Given below are volume per atom and formation energy of 9 crystals of space group P4/mmm, as calculated with r2SCAN+rVV10 using the unnamed code. No calculation was needed for the mean atomic mass, which follows directly from the formula.

```
crystal    volume per atom (Å³)  mean atomic mass (u)  formation energy (eV/atom)
ZnCdO2                   11.813                  52.4                     -1.1765
Al3NiCu2                 12.391                  44.5                     -0.3719
InNiCu2                  13.171                  75.2                     -0.0260
Al3Co                    13.706                  35.0                     -0.2233
Al3NiAg2                 14.491                  59.2                     -0.2171
Ti5Ru3                   14.825                  67.8                     -0.6464
Ti5Ir3                   15.017                 102.0                     -0.8085
Y2In8Co                  22.579                 105.0                     -0.4079
Hg4Te2SeS                24.941                 146.1                     -0.0641
```

A tendency is seen: as the volume per atom rises, the mean atomic mass mostly rises with it. The trend is not followed by Al3Co and ZnCdO2. The volume per atom of Al3Co is larger (13.706 Å³, against 11.813 Å³ for ZnCdO2), while the mean atomic mass of Al3Co, at 35.0 u, is lower than the 52.4 u of ZnCdO2.

The tendency is also broken by Al3NiAg2 and InNiCu2. The volume per atom of Al3NiAg2 is larger than that of InNiCu2 (14.491 Å³ compared with 13.171 Å³), yet Al3NiAg2 shows a lower mean atomic mass (59.2 u compared with 75.2 u). The volume per atom ranges from 11.813 Å³ for ZnCdO2 to 24.941 Å³ for Hg4Te2SeS.